**Table of volume per atom and density for crystals that contain tellurium**

The volume per atom and density shown here for 8 crystals that contain tellurium come from PBE+D3(BJ) calculations run in GPAW. The mean atomic mass isn't a calculated result. It follows directly from the formula.

| crystal | volume per atom (Å³) | mean atomic mass (u) | density (g/cm³) |
|---|---|---|---|
| Bi2Te3 (C2/m) | 33.9 | 160 | 7.8 |
| Bi3SbTe5Se (Cm) | 32.0 | 147 | 7.6 |
| Hf2Te3Se (P3m1) | 27.8 | 136 | 8.1 |
| Sb6TeSe5 (P3m1) | 27.3 | 104 | 6.3 |
| SbAsTe2Se (Cm) | 27.3 | 106 | 6.4 |
| Nb4SiTe4 (Pbam) | 24.3 | 101 | 6.9 |
| Al5Ga2InTe3Se5 (Pm) | 27.3 | 73 | 4.4 |
| Bi2TeSeS (R3m) | 28.9 | 131 | 7.5 |

- There is a general tendency here: the density is mostly higher where the mean atomic mass is higher.
- Bi2Te3 doesn't follow this tendency: its mean atomic mass is higher than that of Hf2Te3Se (160 u against 136 u), yet its density is lower (7.8 g/cm³ against 8.1 g/cm³).
- Even with heavier atoms, Bi2Te3 ends up less dense than Hf2Te3Se. Each atom of Bi2Te3 takes up 33.9 Å³, while each atom of Hf2Te3Se takes up 27.8 Å³. Density is mean atomic mass divided by volume per atom, and the gap in volume is the larger effect.
- The density ranges from 4.4 g/cm³ for Al5Ga2InTe3Se5 up to 8.1 g/cm³ for Hf2Te3Se.